Calculations with PBEsol in VASP gave the density of states near the Fermi level, surface energy and work function listed here for 18 films with (100) faces.

| crystal | crystal structure | film | DOS within 0.2 eV of the Fermi level (states/eV per atom) | surface energy (J/m²) | work function (eV) |
|---|---|---|---|---|---|
| CuSnO2(100) | I4mm | 3.8 Å | 0.2 | 0.416 | 4.78 |
| WMoN2(100) | Imm2 | 7.1 Å | 0.7 | 2.231 | 4.49 |
| HfNi4W(100) | C2/m | 15.6 Å | 0.6 | 2.604 | 4.98 |
| Al6In(100) | C2/m | 14.2 Å | 0.4 | 0.897 | 4.03 |
| TaWSi4(100) | Cmmm | 4.6 Å | 0.8 | 2.360 | 4.50 |
| Mn2As(100) | P4/nmm | 8.9 Å | 0.8 | 1.657 | 4.10 |
| Ti2AlPt2As(100) | Pmn2_1 | 7.7 Å | 0.9 | 1.985 | 4.36 |
| ThPd2Si2(100) | I4/mmm | 6.3 Å | 0.6 | 1.856 | 4.17 |
| GaPt2Sb(100) | Pmn2_1 | 5.7 Å | 0.6 | 1.231 | 4.83 |
| Si3GeC2(100) | I-4m2 | 8.2 Å | 0.2 | 1.344 | 4.53 |
| FeCo2Ni2(100) | C2/m | 3.5 Å | 1.4 | 2.841 | 4.68 |
| RuO2(100) | P4_2/mnm | 11.2 Å | 0.6 | 1.668 | 5.69 |
| MoP2(100) | Cmc2_1 | 9.4 Å | 0.6 | 2.536 | 4.42 |
| ZrNiSi2(100) | Pmn2_1 | 9.6 Å | 0.4 | 1.578 | 4.11 |
| PtSnTe4(100) | C2/m | 16.4 Å | 0.4 | 0.135 | 4.59 |
| Co3Ag(100) | Pmmn | 4.1 Å | 1.1 | 1.783 | 4.93 |
| TiCrO4(100) | Cmmm | 9.6 Å | 0.4 | 0.935 | 6.33 |
| MgCuO2(100) | Pmn2_1 | 5.0 Å | 0.5 | 1.093 | 4.93 |

As a tendency, crystals with a higher surface energy also showed a higher density of states near the Fermi level. A counterexample was HfNi4W(100) compared with Co3Ag(100). Its surface energy of 2.604 J/m² exceeded the 1.783 J/m² of Co3Ag(100), but its density of states near the Fermi level of 0.6 states/eV per atom was lower than the 1.1 states/eV per atom of Co3Ag(100). The tendency also failed for MoP2(100) and Mn2As(100). Here MoP2(100) was the crystal with the higher surface energy, 2.536 J/m² compared with 1.657 J/m², and still its density of states near the Fermi level was lower than that of Mn2As(100): 0.6 states/eV per atom against 0.8 states/eV per atom. Across the table, the 3 crystals that contain tungsten had a mean surface energy of 2.398 J/m², and the others one of 1.464 J/m². The lowest surface energy in the table belonged to PtSnTe4(100) (0.135 J/m²), the highest to FeCo2Ni2(100) (2.841 J/m²).